Computed density, elastic constant C44, band gap and shear modulus for crystals of four elements

Here we summarize PBEsol calculations in Quantum ESPRESSO 7.5 of the density, elastic constant C44, band gap and shear modulus for 17 crystals of four elements.

```
crystal              density (g/cm³)  C44 (GPa)  band gap (eV)  shear modulus (GPa)
HfSi4GeN8 (F-43m)                6.0        191           2.95                  141
ZrTaCN (P4/mmm)                 10.9        154           0.00                  195
Ti2MoCN2 (I4/mmm)                6.7        145           0.00                  188
ZrHfTi2N4 (P4mm)                 8.3        138           0.00                  171
YSc2InN4 (P4/mmm)                5.9        135           0.34                  130
ZrTi2NbN4 (P4mm)                 6.8        130           0.00                  170
Al3BP2N2 (P-4m2)                 2.9        122           0.24                   93
Sc3Al3Ga2Ni (P-62m)              4.6        103           0.00                   79
Ca2MgSbN (P4/mmm)                3.9         67           0.00                   56
Y2ScAlO6 (R-3)                   5.1         61           4.42                   79
CaYPS (P4/mmm)                   3.6         42           0.00                   53
Sc2SeSO (P6_3mc)                 4.2         35           0.36                   46
LaYBe3As4 (P-6m2)                4.6         23           0.00                   31
AlGaIn2Sb4 (P3m1)                5.3         19           0.00                   23
K2IBrO6 (R3m)                    3.7         17           2.76                   15
Cd3HgTeSe3 (P3m1)                6.3         12           0.00                   14
Cs2ScTlCl6 (Fm-3m)               3.7          1           3.29                    5
```

On the whole, a higher elastic constant C44 goes with a higher shear modulus, but not in every case. The trend does not hold for HfSi4GeN8 and Ti2MoCN2. With 191 GPa against 145 GPa, HfSi4GeN8 has the higher elastic constant C44, and still its shear modulus, at 141 GPa, is lower than that of Ti2MoCN2, at 188 GPa. In this table, ZrTaCN has the highest shear modulus, at 195 GPa, and Cs2ScTlCl6 the lowest, at 5 GPa. Averaged over the 3 crystals that contain zirconium, the shear modulus is 179 GPa. For the rest of the table it is 68 GPa.